For 11 crystals that contain hafnium, the densities of states near the Fermi level were computed with HSE06 in VASP. The table shows them. Before these calculations, the structures were relaxed with r2SCAN, a different method. Unlike the other columns, the mean atomic mass follows directly from the formula.

| crystal | DOS within 0.2 eV of the Fermi level (states/eV per atom) | mean atomic mass (u) |
|---|---|---|
| HfTi5Si4 (P4/m) | 0.51 | 53.0 |
| HfBe2 (P6/mmm) | 0.40 | 65.5 |
| Hf2NbC3 (I4/mmm) | 0.17 | 81.0 |
| HfNbWC3 (P3m1) | 0.27 | 81.9 |
| ZrHf2N2 (R3m) | 0.22 | 95.2 |
| Hf3AlN2 (Immm) | 0.24 | 98.4 |
| HfSi (Cmcm) | 0.19 | 103.3 |
| Hf2InC (P6_3/mmc) | 0.17 | 121.0 |
| HfSe (WC type) | 0.06 | 128.7 |
| HfInIrRu (F-43m) | 0.06 | 146.7 |
| HfTlIrRu (F-43m) | 0.08 | 169.0 |

On the whole, the density of states near the Fermi level is lower where the mean atomic mass is higher. An exception is Hf3AlN2: its mean atomic mass is higher than that of Hf2NbC3 (98.4 u against 81.0 u), yet its density of states near the Fermi level is higher (0.24 states/eV per atom against 0.17 states/eV per atom).